**Calculated values of mean nearest-neighbour distance, density and formation energy: crystals of space group Pnma**

This entry collects mean nearest-neighbour distance, density and formation energy for 8 crystals of space group Pnma. The values come from SevenNet-0 calculations carried out in SevenNet. Unlike the other columns, the mean atomic mass is fixed by the formula and was not calculated.

| crystal | mean nearest-neighbour distance (Å) | density (g/cm³) | formation energy (eV/atom) | mean atomic mass (u) |
|---|---|---|---|---|
| MgCO3 | 1.46 | 2.8 | −2.06 | 16.86 |
| MnB | 1.97 | 6.5 | −0.47 | 32.87 |
| Cs2PO3F | 2.01 | 3.9 | −2.43 | 51.97 |
| CaZrO3 | 2.17 | 4.5 | −3.28 | 35.86 |
| InBiO3 | 2.22 | 8.7 | −1.41 | 74.36 |
| NiSi | 2.29 | 5.9 | −0.52 | 43.39 |
| LaF3 | 2.46 | 5.5 | −4.14 | 48.98 |
| CsPbBr3 | 3.15 | 4.7 | −1.44 | 115.96 |

The mean nearest-neighbour distance ranges from 1.46 Å for MgCO3 to 3.15 Å for CsPbBr3. There is a broad tendency for the mean atomic mass and the mean nearest-neighbour distance to rise together, with some exceptions. The tendency does not hold for Cs2PO3F and NiSi. Although Cs2PO3F has a higher mean atomic mass (51.97 u, against 43.39 u for NiSi), its mean nearest-neighbour distance of 2.01 Å is smaller than the 2.29 Å of NiSi. Likewise, InBiO3 has a higher mean atomic mass than LaF3 (74.36 u and 48.98 u respectively), although its mean nearest-neighbour distance, 2.22 Å, is smaller than the 2.46 Å found for LaF3.